Let us work through a set of 9 point defects in crystals that contain oxygen. Their distance to the site's neighbours, change in volume per atom and maximum gap near the Fermi level were calculated with VASP at the PBEsol level and are listed below.

```
crystal    crystal structure                      defect  mean distance to neighbours (Å)  change in volume (%)  max. gap near the Fermi level (eV)
Al2O3                   C2/m                      25% Si                            1.751                 -0.30                                2.14
HfTiO4                  Pmma                    12.5% Pd                            1.999                  0.29                                1.42
ZnO                 wurtzite  Ga-doped, cell of 36 atoms                            1.884                  0.53                                0.60
ZrO2                    Pnma                     6.25% N                            2.143                  0.60                                2.85
Bi2SeO2               I4/mmm                    5.56% Pb                            2.440                  0.68                                0.60
TiSiO4                  Cmmm                    12.5% Al                            1.903                  0.81                                1.11
GeSnO4                  Cmmm                    12.5% Ta                            1.996                  2.43                                0.99
Ba2TiSnO6               Amm2                     8.33% F                            2.180                  4.49                                1.45
Zn3AlInO6                R3m                    16.7% Cl                            2.593                 13.06                                0.38
```

The largest change in volume per atom in the table belongs to Zn3AlInO6 with 16.7% Cl (13.06 %). The smallest belongs to Al2O3 with 25% Si (-0.30 %). In most rows, the change in volume per atom is larger when the distance to the site's neighbours is larger. This is a tendency rather than a strict rule. An exception appears with HfTiO4 with 12.5% Pd and TiSiO4 with 12.5% Al. Although HfTiO4 with 12.5% Pd has the larger distance to the site's neighbours (1.999 Å against 1.903 Å), its change in volume per atom of 0.29 % is smaller than the 0.81 % of TiSiO4 with 12.5% Al.